Films with (10-11) faces that contain germanium: calculated mean nearest-neighbour distance, surface energy and work function

All values of mean nearest-neighbour distance, surface energy and work function in the table refer to 6 films with (10-11) faces that contain germanium and were computed with the unnamed plane-wave code at the PBE level.

```
crystal,crystal structure,film,mean nearest-neighbour distance (Å),surface energy (J/m²),work function (eV)
GeSb2Se4(10-11),R-3m,3.5 Å,2.6208,0.2,4.77
Ga3Ge2(10-11),R-3m,5.3 Å,2.6787,0.3,4.03
Li2AgGe(10-11),R-3m,7.7 Å,2.6163,0.9,3.48
NbFe6Ge6(10-11),P6/mmm,7.7 Å,2.4720,1.4,4.52
ZrCo6Ge6(10-11),P6/mmm,7.6 Å,2.4194,1.5,4.78
TiCo6Ge6(10-11),P6/mmm,7.6 Å,2.3988,1.5,4.83
```

In general, a larger mean nearest-neighbour distance goes along with a lower surface energy in this set. For Ga3Ge2(10-11) and GeSb2Se4(10-11) the tendency does not hold. With 2.6787 Å, the mean nearest-neighbour distance of Ga3Ge2(10-11) is larger than the 2.6208 Å of GeSb2Se4(10-11), yet its surface energy, 0.3 J/m², is higher than 0.2 J/m². GeSb2Se4(10-11) and Li2AgGe(10-11) are almost equal in mean nearest-neighbour distance, at 2.6208 Å and 2.6163 Å, but their surface energies of 0.2 J/m² and 0.9 J/m² are clearly distinct.